# Worked example: defect formation energy and density of states near the Fermi level of point defects in crystals that contain niobium

Here are 10 point defects in crystals that contain niobium together with their defect formation energy and density of states near the Fermi level. These values are calculated, not measured: the method is r2SCAN, and the program is VASP.

```
crystal,crystal structure,defect,defect formation energy (eV),DOS within 0.4 eV of the Fermi level (states/eV per atom)
Ta7Nb9,Pm-3m,"Ta vacancy (site 3 of 3), cell of 31 atoms",2.4,1.15
Ti3NbSi4,Pmmm,"Ti vacancy (next to 8 Si and 4 Ti), cell of 31 atoms",1.8,0.57
Nb2Al3Ni,P6_3/mmc,"Al-on-Nb antisite, cell of 36 atoms",1.6,0.48
NbVC,P3m1,"B interstitial, cell of 28 atoms",-0.7,0.46
NbMoN2,P-6m2,"N vacancy, cell of 47 atoms",0.5,0.42
TaNb2SiC4,P3m1,"Ta-on-Si antisite, cell of 32 atoms",-0.5,0.37
TaNb3Al12,P2/m,"Al vacancy (site 2 of 6), cell of 31 atoms",3.0,0.35
TaNbP2,Imm2,"P interstitial, cell of 33 atoms",3.8,0.32
HfTaNbC3,Imm2,"Nb-on-Hf antisite, cell of 30 atoms",1.1,0.29
NbAl6W,P4/mmm,"Al vacancy (next to 8 Al, 2 Nb and 2 W), cell of 31 atoms",1.2,0.21
```

Comparing defect formation energy with density of states near the Fermi level, we find no clear relation between the two in this table. The mean defect formation energy is 0.0 eV for the 3 crystals that contain carbon and 2.0 eV for those that do not. Each defect is neutral, and any atom added or removed is exchanged with its pure element.